# Computed volume per atom, shear modulus and elastic constant C33 for a set of crystals of space group P4/mmm

Each row gives the volume per atom, shear modulus and elastic constant C33 of one of 9 crystals of space group P4/mmm, as calculated with SevenNet-l3i5 in SevenNet.

```
crystal    volume per atom (Å³)  shear modulus (GPa)  C33 (GPa)
ReW3O12                  14.219                  114        604
KNaTa2O6                 12.862                  106        423
BaSrZr2O6                15.093                   86        301
TaCuIr2                  14.773                   77        359
Ba2GePbO6                14.674                   73        206
BaSrRu2O6                13.031                   62        231
ScAlP2                   17.642                   33        144
LiZnCu2                  12.760                   30        113
Sc2ZnAl                  18.908                   25         92
```

Where the elastic constant C33 is higher, the shear modulus is mostly higher too. TaCuIr2 goes against this: its elastic constant C33 is higher than that of BaSrZr2O6 (359 GPa against 301 GPa), yet its shear modulus is lower (77 GPa against 86 GPa). Averaged over the 5 crystals that contain oxygen, the shear modulus is 88 GPa. For the remaining crystals it is 41 GPa. Shear modulus ranges from 25 GPa for Sc2ZnAl to 114 GPa for ReW3O12.

Some of these crystals exist only on paper. Calculations of this kind cannot tell which ones can be made.